### Computed values for crystals that contain strontium: band gap and density

Calculations with r2SCAN in the unnamed plane-wave code gave the band gap and density of 9 crystals that contain strontium. The table below shows the results.

| crystal | band gap (eV) | density (g/cm³) |
|---|---|---|
| SrTi2PbO6 (Pmm2) | 2.49 | 6.5 |
| BaSr2Sn3O6 (C2) | 0.39 | 6.0 |
| SrNb3O6 (R3m) | 0.00 | 6.4 |
| Sr2AgPt (R3m) | 0.00 | 5.6 |
| SrCuN (P6_3/mmc) | 0.00 | 6.1 |
| RbKBa3Sr3 (Pm) | 0.00 | 2.5 |
| Ba3Sr3GaBiO2 (P-4m2) | 0.00 | 5.5 |
| SrCaNb2O6 (P4/mmm) | 0.00 | 5.2 |
| SrTi2PbO6 (P4mm) | 2.23 | 6.6 |

Of the crystals in the table, SrTi2PbO6 (P4mm) has the highest density, at 6.6 g/cm³. RbKBa3Sr3 has the lowest, at 2.5 g/cm³. The table shows a tendency. The higher the density, the larger the band gap, in most cases. Compare SrNb3O6 and BaSr2Sn3O6. The density is 6.4 g/cm³ for SrNb3O6 and 6.0 g/cm³ for BaSr2Sn3O6. The band gap is 0.00 eV for SrNb3O6 and 0.39 eV for BaSr2Sn3O6. So SrNb3O6 has the higher density but the smaller band gap. SrTi2PbO6 (Pmm2) and SrNb3O6 show how the band gap can differ at a similar density. The density is 6.5 g/cm³ and 6.4 g/cm³. The band gap is 2.49 eV and 0.00 eV. The 3 crystals that contain barium have a mean density of 4.7 g/cm³. The others have a mean of 6.1 g/cm³.